### Computed outward shift of the neighbours and maximum shift of a host atom across point defects in crystals that contain oxygen

Calculations with UPET at the PET-OMat-S level have now been completed for 9 point defects in crystals that contain oxygen, and the table gives their outward shift of the neighbours and maximum shift of a host atom.

| crystal | crystal structure | defect | mean outward shift of neighbours (Å) | max. shift of a host atom (Å) |
|---|---|---|---|---|
| Sr2TaAlO6 | Fm-3m | Sr-on-Al antisite, cell of 40 atoms | 0.210 | 0.69 |
| WMoO6 | P2_1 | O vacancy (site 1 of 12), cell of 31 atoms | 0.438 | 0.44 |
| TaNbO5 | P2/m | O vacancy (site 2 of 6), cell of 27 atoms | 0.069 | 0.32 |
| MgZnW2O8 | P2 | W vacancy (site 1 of 2), cell of 23 atoms | 0.219 | 0.31 |
| GaInCdO4 | Imma | Cd-on-In antisite, cell of 28 atoms | 0.088 | 0.12 |
| TaFePb2O6 | Fm-3m | Fe-on-Ta antisite, cell of 40 atoms | -0.026 | 0.09 |
| SiGeO4 | Pmmm | Ge-on-Si antisite (site 1 of 2), cell of 36 atoms | 0.070 | 0.08 |
| In2CdO4 | spinel | In-on-Cd antisite, cell of 28 atoms | -0.081 | 0.08 |
| AlAgO2 | P6_3/mmc | Ag vacancy, cell of 31 atoms | 0.039 | 0.04 |

In general, the maximum shift of a host atom is larger where the outward shift of the neighbours is larger, with some exceptions. For the Cd-on-In antisite in GaInCdO4 and the O vacancy in TaNbO5, things go the other way: the Cd-on-In antisite in GaInCdO4 leads in outward shift of the neighbours with 0.088 Å against 0.069 Å, but its maximum shift of a host atom is smaller, at 0.12 Å compared with 0.32 Å. Among these crystals, the O vacancy in WMoO6 has the largest outward shift of the neighbours (0.438 Å) and the In-on-Cd antisite in In2CdO4 the smallest (-0.081 Å).